Crystals that contain silicon: minimum direct gaps

Below you will find 19 crystals that contain silicon, together with their minimum direct gaps. These numbers were calculated using VASP and HSE06. Before these calculations, the crystal structures were relaxed with a different method, PBEsol. Only the mean atomic mass column was not calculated in this way: it is taken from the formula.

| crystal | structure | minimum direct gap (eV) | mean atomic mass (u) |
|---|---|---|---|
| Li4ZrTiSi2O10 | P4mm | 5.41 | 21.28 |
| Cs2SiF6 | Fm-3m | 9.43 | 45.32 |
| ZrSi2GeO8 | Cmm2 | 4.34 | 29.00 |
| Si5Sn3 | Cmm2 | 0.34 | 62.07 |
| SiSn | I2_12_12_1 | 0.79 | 73.40 |
| SiGe15 | P3m1 | 0.65 | 69.85 |
| Na2MoSiO6 | R-3 | 2.77 | 26.60 |
| Hf2TiSiO8 | I-4m2 | 5.55 | 46.74 |
| Ba3Si2 | P4_32_12 | 0.92 | 93.63 |
| MoSi2 | P6_222 | 1.14 | 50.71 |
| TiSi3O8 | Cmmm | 3.57 | 21.68 |
| SiC | zinc blende | 5.76 | 20.05 |
| ZrSiO4 | C2 | 6.40 | 30.55 |
| TiNiSi | half-Heusler | 1.78 | 44.88 |
| Si3Sn5 | P-43m | 0.41 | 84.73 |
| Si5PbN8 | F-43m | 3.79 | 32.83 |
| TiSiO4 | F-43m | 6.05 | 23.32 |
| TiSi3O8 | C222 | 5.02 | 21.68 |
| SiC2O6 | C222 | 8.83 | 16.46 |

The largest minimum direct gap in this table is that of Cs2SiF6, 9.43 eV, while the smallest is that of Si5Sn3, 0.34 eV. As a rule, crystals with a higher mean atomic mass have a smaller minimum direct gap, though there are exceptions. Compare Cs2SiF6 with TiSi3O8 (Cmmm). Although Cs2SiF6 has the higher mean atomic mass of the two (45.32 u and 21.68 u), its minimum direct gap of 9.43 eV is larger than the 3.57 eV of TiSi3O8 (Cmmm).